This section reports calculated values of the distance to the site's neighbours and change in volume per atom for 14 point defects in crystals that contain cobalt. All calculations were carried out in LAMMPS at the EAM level.

| crystal | crystal structure | defect | mean distance to neighbours (Å) | change in volume (%) |
|---|---|---|---|---|
| Fe6CoPt | P4/mmm | Al-doped, cell of 32 atoms | 2.4902 | 1.0 |
| Fe5Co4Ni | P4/mmm | 20% Cu | 2.4959 | 0.7 |
| Co | hcp | 2.78% Ag, −1.2% biaxial strain in the (0001) plane | 2.5230 | 0.9 |
| Co2Cu3 | R-3m | 25% Ni | 2.5282 | -0.2 |
| Fe7CoNi6 | P4/mmm | 8.33% Cu | 2.5429 | 0.4 |
| CoCu | R-3m | 25% Al | 2.5720 | 5.2 |
| Fe2CoPd | P4/mmm | 12.5% Cu | 2.5723 | 0.2 |
| Co2Pt | CdI2 type | 25% Cu | 2.5790 | -3.2 |
| Fe3CoNi8 | Pmmm | 12.5% Al | 2.5847 | 3.7 |
| CoCu3 | Cmcm | 4.17% Au | 2.5920 | 1.3 |
| Co4PdPt3 | Cmmm | 8.33% Ni | 2.5978 | -0.9 |
| Co2Pd | I4/mmm | 20% Ni | 2.5979 | -2.1 |
| FeCoNiPt | Pmmm | 12.5% Pd | 2.6130 | 1.5 |
| Co2NiCu3 | P-3m1 | 25% Pd | 2.6184 | 3.5 |

Within this set, the distance to the site's neighbours shows no evident dependence on the change in volume per atom. Of all crystals listed, CoCu with 25% Al shows the largest change in volume per atom (5.2 %). At the other end of the range stands Co2Pt with 25% Cu, with -3.2 %.